Calculated density and volume per atom of crystals that contain phosphorus

For 19 crystals that contain phosphorus, I calculated the density and volume per atom with PBE in VASP 6.6.1. The results are in the table below. I should add that the mean atomic mass comes from the formula, not from the calculations.

```
crystal   structure  mean atomic mass (u)  density (g/cm³)  volume per atom (Å³)
LiPS3          I4mm                 26.82              2.0                  22.2
Na2P3         P-3m1                 27.78              2.2                  20.6
Al3BP4        P-4m2                 26.96              2.4                  18.4
LiPS3         P-6c2                 26.82              2.5                  18.0
Al3P2         P-6m2                 28.58              2.6                  18.0
AlB3P4         P6mm                 22.91              2.8                  13.6
BP2            P2/m                 24.25              2.9                  14.0
P3C2          P-6m2                 23.39              3.2                  12.3
PC3      Cu3Au type                 16.75              3.2                   8.7
Si2GeP3        R-3m                 36.95              3.5                  17.3
SnP4          Im-3m                 48.52              3.6                  22.2
Ge2P           R-3m                 58.74              5.1                  19.1
GeSn3P       P4/mmm                 91.95              6.0                  25.3
ReP2         I4/mmm                 82.72              6.1                  22.6
YNi2P2       I4/mmm                 53.65              6.3                  14.2
Sb4P         I4/mmm                103.60              6.4                  26.9
NbP            Imm2                 61.94              6.4                  16.0
Lu2Si3P       P-3m1                 77.53              6.6                  19.6
TlPO2         P-4m2                 66.84              7.0                  15.8
```

The largest volume per atom belongs to Sb4P (26.9 Å³), and the smallest volume per atom to PC3 (8.7 Å³). The mean atomic mass and the volume per atom tend to rise together: crystals with a higher mean atomic mass mostly show a larger volume per atom. For TlPO2 and LiPS3 (I4mm) the tendency is reversed. The mean atomic mass is 66.84 u for TlPO2 and 26.82 u for LiPS3 (I4mm), while the volume per atom is 15.8 Å³ and 22.2 Å³, so that the volume per atom of TlPO2 is smaller despite its higher mean atomic mass.